Calculated defect formation energy and outward shift of the neighbours of point defects in crystals that contain ruthenium

Values of defect formation energy and outward shift of the neighbours were computed with r2SCAN in the unnamed plane-wave code for 13 point defects in crystals that contain ruthenium. They are listed below.

| crystal | crystal structure | defect | defect formation energy (eV) | mean outward shift of neighbours (Å) |
|---|---|---|---|---|
| RuBi6O12 | R-3 | O vacancy (next to 2 Bi), cell of 37 atoms | 0.81 | 0.213 |
| TaRuSb | half-Heusler | Sb-on-Ru antisite, cell of 24 atoms | 8.25 | 0.155 |
| Al6CoNi3Ru2 | Cmmm | Al-on-Ni antisite (8-fold site), cell of 36 atoms | 1.44 | 0.105 |
| Ti5Ru4W | P4/mmm | Ti-on-W antisite, cell of 40 atoms | −0.18 | 0.013 |
| ThRu3B2 | P6/mmm | Ru vacancy, cell of 35 atoms | 2.38 | 0.006 |
| Al3Ru4Mo | I4/mmm | Ru-on-Mo antisite, cell of 32 atoms | 1.64 | 0.004 |
| Al4Co2CuRu | I4/mmm | Ru vacancy, cell of 31 atoms | 1.56 | 0.000 |
| Ni3RuSi8 | Pm-3m | Ni vacancy, cell of 23 atoms | 2.46 | −0.001 |
| Ru6WMo | Amm2 | Ru-on-W antisite, −4.5% biaxial strain in the (11-20) plane, cell of 32 atoms | −0.15 | −0.016 |
| CaRuPb2O6 | R-3 | Ca-on-Pb antisite, cell of 30 atoms | −4.01 | −0.043 |
| TaNbRu6 | C2/m | Ta vacancy, cell of 31 atoms | 3.88 | −0.087 |
| V15Ru | Pm-3m | V vacancy (site 1 of 4), cell of 31 atoms | 2.85 | −0.177 |
| ZrNiRuSi2 | I-4m2 | Ni vacancy, cell of 24 atoms | 2.33 | −0.205 |

The highest defect formation energy in the table is that of the Sb-on-Ru antisite in TaRuSb, 8.25 eV, and the lowest is that of the Ca-on-Pb antisite in CaRuPb2O6, −4.01 eV. The values show no clear connection between defect formation energy and outward shift of the neighbours.